We calculated the density, formation energy and volume per atom of 9 crystals that contain indium with PBE, using VASP 6.6.1. The results are listed below.

```
crystal      structure  density (g/cm³)  formation energy (eV/atom)  volume per atom (Å³)
In2Cu             C2/m             7.51                      0.1030                 21.61
In5Sn              R32             6.93                      0.0223                 27.68
Zn3In2Ni3         Pmm2             8.39                     −0.0426                 14.89
AlGaIn3Sb5          Pm             5.14                     −0.1199                 33.94
InHgO             Cmme             7.72                     −0.1217                 23.78
Ga3InSb4          Pmm2             5.32                     −0.1377                 31.63
AlGaIn4AsP5         Cm             4.36                     −0.2985                 24.93
V4InC3        P6_3/mmc             6.61                     −0.4819                 11.14
In3BrCl2         P-6m2             3.95                     −0.7805                 34.72
```

Compared pair by pair, the crystal whose formation energy is higher usually has the higher density too. In2Cu and Zn3In2Ni3 run counter to this tendency. The formation energy of In2Cu (0.1030 eV/atom) exceeds that of Zn3In2Ni3 (−0.0426 eV/atom), whereas the density of In2Cu (7.51 g/cm³) is lower than that of Zn3In2Ni3 (8.39 g/cm³). Of all entries, In2Cu has the highest formation energy (0.1030 eV/atom) and In3BrCl2 the lowest formation energy (−0.7805 eV/atom).